**Point defects in crystals that contain iron: maximum atomic spin moment, change in volume per atom and distance to the site's neighbours**

Using PBE as implemented in VASP, we obtain the maximum atomic spin moment, change in volume per atom and distance to the site's neighbours of 11 point defects in crystals that contain iron, shown in the table.

```
crystal	crystal structure	defect	max. spin moment of an atom (μB)	change in volume (%)	mean distance to neighbours (Å)
YFe3B4O12	R32	4.17% N	4.1	-0.402	1.45
AlFe2B2	Cmmm	25% C	1.4	-1.032	1.65
SrFeNO2	P4/mmm	16.7% C	2.2	0.788	1.77
Fe8CN	Fm-3m	6.25% Ni	3.0	-0.775	1.87
ScFeBi2O6	R3	Mn-doped, cell of 40 atoms	4.0	-0.047	2.07
FeCoB	Fmmm	12.5% C	2.0	-0.085	2.14
Fe	I4/mmm	Co-doped, cell of 32 atoms	1.8	-0.136	2.48
FeCo	CsCl type	25% Pd	2.8	6.468	2.51
FeNi	P4mm	6.25% Al	2.7	0.358	2.55
FeCo2Ge	Heusler	Au-doped, cell of 32 atoms	2.9	2.517	2.60
SrFe4Sb12	Im-3	25% Ru	0.7	1.821	2.64
```

In most cases, the crystal with the larger distance to the site's neighbours also has the larger change in volume per atom. The tendency does not hold for Co-doped Fe and SrFeNO2 with 16.7% C. With a distance to the site's neighbours of 2.48 Å, Co-doped Fe exceeds SrFeNO2 with 16.7% C (1.77 Å) in this respect, but its change in volume per atom of -0.136 % is smaller than that of SrFeNO2 with 16.7% C, which is 0.788 %. SrFe4Sb12 with 25% Ru also departs from the trend. It has the larger distance to the site's neighbours (2.64 Å against 2.51 Å for FeCo with 25% Pd), yet its change in volume per atom is smaller (1.821 % against 6.468 %).